For each of 13 crystals of space group C2/m, the formation energy and density of states near the Fermi level were calculated using r2SCAN as implemented in GPAW 26.7.0, and the results are collected in the following table.

| crystal | formation energy (eV/atom) | DOS within 0.2 eV of the Fermi level (states/eV per atom) |
|---|---|---|
| Si3C2 | 0.34 | 0.1 |
| Ni2Cu5 | 0.04 | 0.5 |
| Ta6Nb | 0.00 | 1.3 |
| TiW3 | -0.05 | 0.7 |
| NbRe2Mo | -0.07 | 0.7 |
| Cu5Pt | -0.08 | 0.3 |
| Ta2Mo3 | -0.10 | 0.5 |
| Al4CoCu | -0.19 | 0.3 |
| RuSe4 | -0.19 | 0.3 |
| TiTaAl2C4 | -0.25 | 0.3 |
| Al2Ni | -0.28 | 0.4 |
| AlNi | -0.43 | 0.5 |
| TaNb3N4 | -1.12 | 0.4 |

Within this set, the formation energy shows no systematic dependence on the density of states near the Fermi level. Si3C2 shows the highest formation energy of all entries, 0.34 eV/atom. At the other end of the range lies TaNb3N4, with -1.12 eV/atom.